Crystals of space group Cm that contain tin compared by mean nearest-neighbour distance, formation energy and density

None of the numbers in this table were measured. They are the mean nearest-neighbour distance, formation energy and density of 9 crystals of space group Cm that contain tin, computed with PET-OMat-S in UPET 0.3.1. The mean atomic mass in the table is not a result of the calculations. It follows directly from the chemical formula.

| crystal | mean atomic mass (u) | mean nearest-neighbour distance (Å) | formation energy (eV/atom) | density (g/cm³) |
|---|---|---|---|---|
| SnC | 65.36 | 1.97 | 0.861 | 5.7 |
| Si5Sn2C5 | 36.49 | 1.91 | 0.630 | 3.3 |
| Si3SnPbC3 | 55.77 | 2.02 | 0.568 | 5.7 |
| Si6SnC | 37.40 | 2.18 | 0.207 | 3.3 |
| Si7Ge4Sn3 | 60.23 | 2.45 | 0.088 | 4.1 |
| SiGeSn | 73.14 | 2.48 | 0.078 | 4.6 |
| Si14GeSn | 36.53 | 2.38 | 0.051 | 2.8 |
| Ge13Sn3 | 81.27 | 2.53 | 0.035 | 5.1 |
| GeSnSb2Te4Se | 113.80 | 2.85 | -0.142 | 5.8 |

Of all the crystals in the table, GeSnSb2Te4Se has the highest density, at 5.8 g/cm³, and Si14GeSn has the lowest, at 2.8 g/cm³. Crystals with a higher mean atomic mass tend to have a higher density as well. Compare SiGeSn and Si3SnPbC3: the mean atomic mass is higher for SiGeSn (73.14 u, against 55.77 u), while the density is lower (4.6 g/cm³, against 5.7 g/cm³). Of the two, SiGeSn is the less dense even though its atoms are heavier. The explanation lies entirely in the space they occupy: 26.358 Å³ per atom in SiGeSn, against 16.150 Å³ in Si3SnPbC3. On average, the density is 4.0 g/cm³ for the 6 crystals that contain silicon and 5.5 g/cm³ for the remaining ones.